**Crystals that contain niobium compared by density and volume per atom**

Using SIESTA with vdW-DF-C09, we calculated the density and volume per atom of 8 crystals that contain niobium. Here are the numbers. The mean atomic mass needs no calculation of this kind, since the formula fixes it.

```
crystal,structure,density (g/cm³),mean atomic mass (u),volume per atom (Å³)
Nb3Si,Cu3Au type,7.7,76.70,16.483
NbCuO3,R-3c,6.2,40.89,11.002
AgNbO3,cubic perovskite,6.6,49.75,12.450
KNbO3,R3m,4.7,36.00,12.803
YNbO4,C2/m,4.5,40.97,15.202
Ba2NbPbO6,P4/mmm,7.2,67.08,15.395
NbFeO4,I-4m2,4.8,35.46,12.279
NbV2RuO8,C2/m,5.7,35.32,10.267
```

Broadly speaking, the crystals whose density is higher are also the ones whose mean atomic mass is higher. For NbV2RuO8 against YNbO4 it works the other way: the higher density belongs to NbV2RuO8 (5.7 g/cm³ against 4.5 g/cm³), but the mean atomic mass of NbV2RuO8 is lower (35.32 u against 40.97 u). Why is YNbO4 less dense than NbV2RuO8 when its atoms are heavier? Each atom in YNbO4 has 15.202 Å³ to itself, against 10.267 Å³ in NbV2RuO8, and that larger volume wins out.